Below are the band gaps of 7 crystals of space group P-4m2 that contain selenium. They were calculated with HSE06@PBE. The program was GPAW. The crystal structures had been relaxed beforehand with a different method, PBE. The mean atomic mass is not a result of the calculations. It follows from the formula of each crystal.

| crystal | band gap (eV) | mean atomic mass (u) |
|---|---|---|
| ZrHf3Se8 | 1.048 | 104.87 |
| Cd2TeSe | 1.075 | 107.85 |
| ZrHfSe4 | 1.166 | 97.60 |
| Zr3HfSe8 | 1.275 | 90.33 |
| Zn2TeSe | 1.695 | 84.33 |
| Mg2TeSe | 2.696 | 63.80 |
| Mg2SeS | 3.668 | 39.91 |

The band gap ranges from 1.048 eV for ZrHf3Se8 to 3.668 eV for Mg2SeS. Crystals with a higher mean atomic mass mostly have a smaller band gap. Compare Cd2TeSe with ZrHf3Se8. The mean atomic mass is higher for Cd2TeSe (107.85 u against 104.87 u). The band gap is larger for Cd2TeSe (1.075 eV against 1.048 eV). This runs against the tendency. The mean band gap is 1.163 eV for the 3 crystals that contain zirconium. It is 2.284 eV for all other crystals.